### Table of computed distance to the site's neighbours and change in volume per atom for point defects in crystals that contain selenium

Listed below are 8 point defects in crystals that contain selenium together with their distance to the site's neighbours and change in volume per atom. These quantities were computed with PBE+D3(BJ), and the calculations were run in VASP 6.6.1.

| crystal | crystal structure | defect | mean distance to neighbours (Å) | change in volume (%) |
|---|---|---|---|---|
| BiSbTe2Se | Pm | 12.5% I | 3.400 | 1.8 |
| ScVSe2S2 | P3m1 | Br-doped, cell of 24 atoms | 2.579 | 1.7 |
| GaIn3Se2S2 | R3m | Te-doped, cell of 32 atoms | 2.787 | 1.4 |
| Ti2Se3S | P3m1 | Ta-doped, cell of 24 atoms | 2.574 | 0.2 |
| SnSeS | P6_3mc | 25% Sb, +1.6% biaxial strain in the (0001) plane | 2.789 | 0.0 |
| WMoSe2S2 | P3m1 | 25% Cl | 2.581 | -0.8 |
| TiSnSeS3 | P3m1 | Nb-doped, cell of 24 atoms | 2.475 | -1.1 |
| HfSe2 | CdI2 type | 25% N, −0.5% biaxial strain in the (0001) plane | 2.187 | -10.2 |

Crystals with a larger change in volume per atom generally have a larger distance to the site's neighbours as well, although the relation is not strict. Br-doped ScVSe2S2 and SnSeS with 25% Sb do not follow the tendency. The change in volume per atom is 1.7 % for Br-doped ScVSe2S2 and 0.0 % for SnSeS with 25% Sb, so larger for Br-doped ScVSe2S2, while the distance to the site's neighbours of Br-doped ScVSe2S2 (2.579 Å) is smaller than that of SnSeS with 25% Sb (2.789 Å). Of all the entries, BiSbTe2Se with 12.5% I shows the largest distance to the site's neighbours (3.400 Å), while HfSe2 with 25% N shows the smallest distance to the site's neighbours (2.187 Å).